# Point defects in crystals that contain indium compared by change in volume per atom and distance to the site's neighbours

Using the unnamed code with rVV10, we calculated the change in volume per atom and distance to the site's neighbours of 12 point defects in crystals that contain indium. Here are the numbers.

```
crystal	crystal structure	defect	change in volume (%)	mean distance to neighbours (Å)
InSiTe3	P-31m	P-doped, cell of 30 atoms	-2.10	2.2435
GaInSeS	P-6m2	P-doped, cell of 32 atoms	-1.08	2.3692
Zn2In2S5	R3m	Ag-doped, cell of 36 atoms	0.81	2.5071
InSe	R3m	25% Ir	-7.13	2.5338
In2SeS	P6_3mc	P-doped, cell of 32 atoms	-0.09	2.5541
In3Se4	R-3m	S-doped, cell of 28 atoms	-0.74	2.6018
AlGa5In2Se8	P3m1	Hg-doped, cell of 64 atoms	0.03	2.6792
Ga3InSe4	P3m1	Sn-doped, cell of 32 atoms	0.81	2.7351
InBi3Se6	Cm	Hf-doped, cell of 30 atoms	-0.12	2.7465
Zn3In2Te6	P3m1	Ge-doped, cell of 33 atoms	-0.46	2.8683
InCl	Cmcm	12.5% Cd	-2.98	3.0053
HfIn2Se3	P2_1/m	Pb-doped, cell of 24 atoms	-0.08	3.2586
```

Of all the crystals listed, Pb-doped HfIn2Se3 has the largest distance to the site's neighbours at 3.2586 Å, while P-doped InSiTe3 has the smallest at 2.2435 Å. We see no clear link between the change in volume per atom and the distance to the site's neighbours for these crystals. If we take only the 3 crystals that contain sulfur, the mean distance to the site's neighbours is 2.4768 Å. For the rest it is 2.7413 Å.